The table lists the shear modulus, elastic constant C11 and elastic constant C44 of 16 crystals that contain oxygen, all calculated with PBE in GPAW 26.7.0.

| crystal | shear modulus (GPa) | C11 (GPa) | C44 (GPa) |
|---|---|---|---|
| Ba2TiNbO6 (Fm-3m) | 98.4 | 290.57 | 100.3 |
| SrTi2SnO6 (Fm-3m) | 96.6 | 299.72 | 97.8 |
| AlInO3 (R-3c) | 73.6 | 314.20 | 84.2 |
| K2NbBiO6 (Fm-3m) | 93.2 | 304.75 | 75.2 |
| WO3 (ReO3 type) | 126.9 | 610.04 | 69.1 |
| Ba2TiPbO6 (P4mm) | 66.6 | 233.90 | 68.4 |
| KHf2BiO6 (P4/mmm) | 83.8 | 298.39 | 66.8 |
| GeO2 (Fd-3m) | 30.8 | 134.42 | 48.5 |
| LaTiBiO6 (P312) | 44.9 | 211.27 | 48.5 |
| MgCdSn2O6 (R3) | 56.5 | 259.98 | 42.3 |
| PbAs2O6 (P-31m) | 54.0 | 251.67 | 39.4 |
| CaMoGeO6 (P312) | 43.6 | 226.43 | 36.8 |
| Ba2LaNbO6 (Fm-3m) | 41.1 | 238.31 | 23.7 |
| RbKSn2O3 (R-3m) | 18.3 | 78.59 | 9.4 |
| Cu2O (Pn-3m) | 6.0 | 127.67 | 5.0 |
| ScAsO4 (I-4) | 7.2 | 26.83 | 3.8 |

Where the shear modulus is higher, the elastic constant C44 tends to be higher too. Compare PbAs2O6 and GeO2. The shear modulus of PbAs2O6 is higher, 54.0 GPa against 30.8 GPa, but its elastic constant C44 is lower: 39.4 GPa against 48.5 GPa. We find a further counterexample in WO3 and SrTi2SnO6. The shear modulus of WO3 is higher (126.9 GPa compared with 96.6 GPa), but the elastic constant C44 of WO3 is lower than that of SrTi2SnO6, at 69.1 GPa against 97.8 GPa. If we take the 4 crystals that contain titanium, their elastic constant C44 averages 78.8 GPa. The rest average 42.0 GPa. These calculations do not show which of the crystals can actually be made, and some are known only on paper.